# Table of minimum direct gaps for crystals of space group P6_3mc

Listed here are 15 crystals of space group P6_3mc with their minimum direct gaps. These are calculated values, obtained with HSE06@PBE in GPAW, not measurements. All structures were first relaxed with r2SCAN. Only then were the listed properties calculated, with a different method. The mean atomic mass needs no calculation of this kind, since it is fixed by the formula of each crystal.

| crystal | mean atomic mass (u) | minimum direct gap (eV) |
|---|---|---|
| PbS | 119.6 | 1.3 |
| ZnS | 48.7 | 3.4 |
| ZnTe | 96.5 | 2.1 |
| SrGeO3 | 41.6 | 5.2 |
| LiSnN | 46.6 | 2.3 |
| Ga2InN3 | 49.4 | 1.7 |
| GeC | 42.3 | 4.2 |
| Cd3TeSe2 | 103.8 | 0.8 |
| AlGaInAs3 | 72.7 | 0.8 |
| K6ZnTe4 | 73.7 | 2.3 |
| Al2BN3 | 17.8 | 6.0 |
| HfSiC2 | 57.6 | 1.9 |
| CdPbSe2 | 119.4 | 1.9 |
| MgCd2S3 | 57.6 | 2.6 |
| Ga2InP3 | 57.9 | 1.7 |

Broadly, the mean atomic mass moves against the minimum direct gap: a larger minimum direct gap mostly goes with a lower mean atomic mass. One exception is K6ZnTe4. Its minimum direct gap is larger than that of Ga2InN3 (2.3 eV against 1.7 eV), yet its mean atomic mass is higher (73.7 u against 49.4 u).

Another case that does not follow the tendency involves CdPbSe2 and AlGaInAs3. With 1.9 eV, the minimum direct gap of CdPbSe2 is larger than the 0.8 eV of AlGaInAs3, while the mean atomic mass of CdPbSe2 is higher, 119.4 u against 72.7 u. For the 3 crystals that contain indium, the mean minimum direct gap comes to 1.4 eV. The remaining crystals give a mean of 2.8 eV.